Below are formation energy and density of 8 crystals of space group P4/nmm that contain phosphorus, all computed with MACE-MPA-0 in MACE 0.3.16.

| crystal | formation energy (eV/atom) | density (g/cm³) |
|---|---|---|
| SrSnP | -0.761 | 4.6 |
| P2Te2O | 0.058 | 5.3 |
| CeRh2P2 | -1.140 | 8.2 |
| TiPtSiP | -0.543 | 8.4 |
| ZrPtSiP | -0.726 | 8.8 |
| ThNi2P2 | -1.031 | 9.0 |
| ThAgPO | -1.948 | 9.3 |
| HfPtSiP | -0.633 | 11.1 |

Density ranges from 4.6 g/cm³ for SrSnP to 11.1 g/cm³ for HfPtSiP. The formation energy does not follow the density in any clear way. In the series TiPtSiP 8.4 g/cm³, ZrPtSiP 8.8 g/cm³, HfPtSiP 11.1 g/cm³, one element moves down its group and the density rises at each step. Averaged over the 3 crystals that contain silicon, the density is 9.4 g/cm³. Over the remaining crystals it is 7.3 g/cm³.